Ionisation energy, electron affinity and minimum direct gap of films that contain oxygen

This table gives calculated ionisation energy, electron affinity and minimum direct gap for 7 films that contain oxygen. The method is r2SCAN+D4, and the calculations were done in VASP. The structures come from an earlier relaxation with PBE.

| crystal | crystal structure | film | ionisation energy (eV) | electron affinity (eV) | minimum direct gap (eV) |
|---|---|---|---|---|---|
| Li2SO4(100) | P2_1/c | 8.1 Å | 7.6 | 0.969 | 6.605 |
| Mg3ZnO4(11-20) | P3m1 | 6.6 Å | 5.7 | 2.891 | 2.843 |
| CdO(110) | zinc blende | 14.6 Å | 5.9 | 5.318 | 0.552 |
| MgO(110) | zinc blende | 4.9 Å | 5.5 | 2.451 | 3.355 |
| Al2O3(0001) | R-3c | 8.8 Å | 6.9 | 1.464 | 5.501 |
| LaCuSO(100) | P4/nmm | 8.0 Å | 4.1 | 2.186 | 2.087 |
| SiO2(001) | P4_12_12 | 12.4 Å | 8.5 | 4.222 | 4.274 |

Li2SO4(100) has the largest minimum direct gap in the table, 6.605 eV. The smallest minimum direct gap belongs to CdO(110), at 0.552 eV. There is a broad trend in the table. A larger electron affinity tends to go with a smaller minimum direct gap, though not in every case. Not every crystal fits. SiO2(001) has the larger electron affinity (4.222 eV, against 2.186 eV for LaCuSO(100)) but the larger minimum direct gap (4.274 eV, against 2.087 eV).